# Sulfur-doped crystals: distance to the site's neighbours, substitution energy and gap between filled and empty levels

The table lists the distance to the site's neighbours, substitution energy and gap between filled and empty levels of 14 sulfur-doped crystals, calculated with HSE06 in the unnamed plane-wave code.

| crystal | crystal structure | defect | mean distance to neighbours (Å) | substitution energy (eV) | gap between filled and empty levels (eV) |
|---|---|---|---|---|---|
| Ga4CdSb4Se | R3m | S-doped, cell of 30 atoms | 2.526 | 0.4 | 0.00 |
| Bi2SeO2 | I4/mmm | S-doped, cell of 25 atoms | 3.518 | 0.1 | 1.24 |
| KNbO3 | P4mm | S-doped, cell of 40 atoms | 2.333 | 4.1 | 2.07 |
| Sr3Al2O6 | I4/mmm | S-doped, cell of 44 atoms | 2.218 | 4.5 | 2.89 |
| Sr5TeSe4 | I4/m | S-doped, cell of 40 atoms | 3.105 | 0.0 | 2.92 |
| ScVO4 | I4_1/amd | S-doped, cell of 36 atoms | 2.044 | 4.1 | 3.20 |
| Ti4Bi2O11 | C2/m | S-doped, cell of 34 atoms | 2.352 | 4.1 | 3.51 |
| LiTaO3 | R3c | S-doped, cell of 40 atoms | 2.346 | 4.4 | 3.63 |
| TiAl2O5 | Cmcm | S-doped, cell of 48 atoms | 2.243 | 4.7 | 3.86 |
| ZnAl2O4 | spinel | S-doped, cell of 28 atoms | 2.221 | 4.8 | 4.52 |
| SrCa4O5 | C2/m | S-doped, cell of 30 atoms | 2.655 | 2.9 | 4.75 |
| BaGeB2O6 | R-3 | S-doped, cell of 40 atoms | 1.820 | 4.0 | 4.99 |
| ZrSiO4 | I4_1/amd | S-doped, cell of 48 atoms | 1.998 | 5.3 | 5.12 |
| MgSiO3 | Pnma | S-doped, cell of 40 atoms | 2.189 | 6.5 | 6.01 |

Most crystals with a higher substitution energy have a smaller distance to the site's neighbours, with some exceptions. The trend does not always hold. S-doped TiAl2O5 has a higher substitution energy than S-doped BaGeB2O6 (4.7 eV against 4.0 eV), yet its distance to the site's neighbours is larger: 2.243 Å compared with 1.820 Å. A further case is S-doped ZnAl2O4 against S-doped ScVO4. Although S-doped ZnAl2O4 has the higher substitution energy (4.8 eV versus 4.1 eV), its distance to the site's neighbours is larger, at 2.221 Å compared with 2.044 Å for S-doped ScVO4. The distance to the site's neighbours ranges from 1.820 Å for S-doped BaGeB2O6 to 3.518 Å for S-doped Bi2SeO2. A mean distance to the site's neighbours of 3.050 Å holds for the 3 crystals that contain selenium. The rest average 2.220 Å. The defects are neutral, and their energies are for atoms exchanged with the pure elements.